Bulk modulus, density, mean nearest-neighbour distance and maximum zone-centre phonon frequency without LO shift of crystals of space group Pnma

Below, bulk modulus, density, mean nearest-neighbour distance and maximum zone-centre phonon frequency without LO shift for 9 crystals of space group Pnma. All of it was calculated in SevenNet at the SevenNet-l3i5 level.

```json
[
  {"crystal": "Na2HIO", "bulk modulus (GPa)": 11.2, "density (g/cm³)": 2.5, "mean nearest-neighbour distance (Å)": 1.94, "max. phonon at Γ, no LO shift (cm⁻¹)": 3688.5},
  {"crystal": "Sc2SnO5", "bulk modulus (GPa)": 82.8, "density (g/cm³)": 3.9, "mean nearest-neighbour distance (Å)": 1.98, "max. phonon at Γ, no LO shift (cm⁻¹)": 834.3},
  {"crystal": "CuAsO", "bulk modulus (GPa)": 61.5, "density (g/cm³)": 5.8, "mean nearest-neighbour distance (Å)": 1.90, "max. phonon at Γ, no LO shift (cm⁻¹)": 578.7},
  {"crystal": "NbReP", "bulk modulus (GPa)": 283.4, "density (g/cm³)": 11.5, "mean nearest-neighbour distance (Å)": 2.48, "max. phonon at Γ, no LO shift (cm⁻¹)": 377.9},
  {"crystal": "MgGeO3", "bulk modulus (GPa)": 186.1, "density (g/cm³)": 5.0, "mean nearest-neighbour distance (Å)": 1.95, "max. phonon at Γ, no LO shift (cm⁻¹)": 708.8},
  {"crystal": "HfTaSi", "bulk modulus (GPa)": 150.7, "density (g/cm³)": 12.1, "mean nearest-neighbour distance (Å)": 2.65, "max. phonon at Γ, no LO shift (cm⁻¹)": 379.2},
  {"crystal": "PtSi", "bulk modulus (GPa)": 156.0, "density (g/cm³)": 12.0, "mean nearest-neighbour distance (Å)": 2.46, "max. phonon at Γ, no LO shift (cm⁻¹)": 362.4},
  {"crystal": "In2SnO5", "bulk modulus (GPa)": 93.5, "density (g/cm³)": 6.0, "mean nearest-neighbour distance (Å)": 2.04, "max. phonon at Γ, no LO shift (cm⁻¹)": 819.8},
  {"crystal": "Al2SnO5", "bulk modulus (GPa)": 125.8, "density (g/cm³)": 4.3, "mean nearest-neighbour distance (Å)": 1.82, "max. phonon at Γ, no LO shift (cm⁻¹)": 951.0}
]
```

On the whole, the crystals with a higher maximum zone-centre phonon frequency without LO shift are the ones with a lower density. HfTaSi breaks this: its maximum zone-centre phonon frequency without LO shift is higher than that of NbReP, 379.2 cm⁻¹ against 377.9 cm⁻¹, yet its density is higher, 12.1 g/cm³ against 11.5 g/cm³. The highest maximum zone-centre phonon frequency without LO shift belongs to Na2HIO, at 3688.5 cm⁻¹, and the lowest maximum zone-centre phonon frequency without LO shift to PtSi, at 362.4 cm⁻¹.